This table holds calculated elastic constant C33, Debye temperature, elastic constant C12 and formation energy for 13 crystals that contain indium. The calculations used PBEsol as implemented in Quantum ESPRESSO. Caveat: makeability is not tested here, and some of these crystals exist only on paper.

```json
[
  {"crystal": "InB2N3 (P3m1)", "C33 (GPa)": 684.08, "elastic Debye temperature (K)": 712, "C12 (GPa)": 167.22, "formation energy (eV/atom)": -0.2376},
  {"crystal": "AlInCu2O4 (R-3m)", "C33 (GPa)": 455.85, "elastic Debye temperature (K)": 428, "C12 (GPa)": 87.12, "formation energy (eV/atom)": -1.5542},
  {"crystal": "Ga2InN3 (P3m1)", "C33 (GPa)": 346.24, "elastic Debye temperature (K)": 498, "C12 (GPa)": 104.62, "formation energy (eV/atom)": -0.3488},
  {"crystal": "YAl2InO6 (P-3m1)", "C33 (GPa)": 295.16, "elastic Debye temperature (K)": 609, "C12 (GPa)": 136.25, "formation energy (eV/atom)": -2.8310},
  {"crystal": "InB3P4 (P-4m2)", "C33 (GPa)": 257.77, "elastic Debye temperature (K)": 622, "C12 (GPa)": 67.00, "formation energy (eV/atom)": -0.1297},
  {"crystal": "GaInBP3 (P3m1)", "C33 (GPa)": 217.84, "elastic Debye temperature (K)": 414, "C12 (GPa)": 55.53, "formation energy (eV/atom)": -0.0270},
  {"crystal": "AlGaIn2O6 (R-3)", "C33 (GPa)": 209.58, "elastic Debye temperature (K)": 546, "C12 (GPa)": 154.00, "formation energy (eV/atom)": -2.0136},
  {"crystal": "InBSbP (P3m1)", "C33 (GPa)": 206.66, "elastic Debye temperature (K)": 353, "C12 (GPa)": 42.59, "formation energy (eV/atom)": 0.1454},
  {"crystal": "MgTiIn2N4 (P-6m2)", "C33 (GPa)": 192.65, "elastic Debye temperature (K)": 424, "C12 (GPa)": 189.18, "formation energy (eV/atom)": -0.4996},
  {"crystal": "AlInS3 (P6_3/mmc)", "C33 (GPa)": 162.49, "elastic Debye temperature (K)": 355, "C12 (GPa)": 83.83, "formation energy (eV/atom)": -0.7734},
  {"crystal": "Y2AlInN4 (P3m1)", "C33 (GPa)": 155.42, "elastic Debye temperature (K)": 371, "C12 (GPa)": 106.23, "formation energy (eV/atom)": -1.0506},
  {"crystal": "GaInCdSe4 (I-4)", "C33 (GPa)": 49.27, "elastic Debye temperature (K)": 205, "C12 (GPa)": 27.90, "formation energy (eV/atom)": -0.5631},
  {"crystal": "AlInCdSe4 (I-4)", "C33 (GPa)": 49.06, "elastic Debye temperature (K)": 211, "C12 (GPa)": 26.67, "formation energy (eV/atom)": -0.6529}
]
```

AlInCdSe4 sits at the bottom in elastic constant C33 with 49.06 GPa. InB2N3 sits at the top with 684.08 GPa. In most cases, the Debye temperature is higher where the elastic constant C33 is higher. One case against the trend: for AlInCu2O4 the elastic constant C33 is 455.85 GPa and the Debye temperature is 428 K, for InB3P4 the elastic constant C33 is 257.77 GPa and the Debye temperature is 622 K. The higher elastic constant C33 here comes with the lower Debye temperature.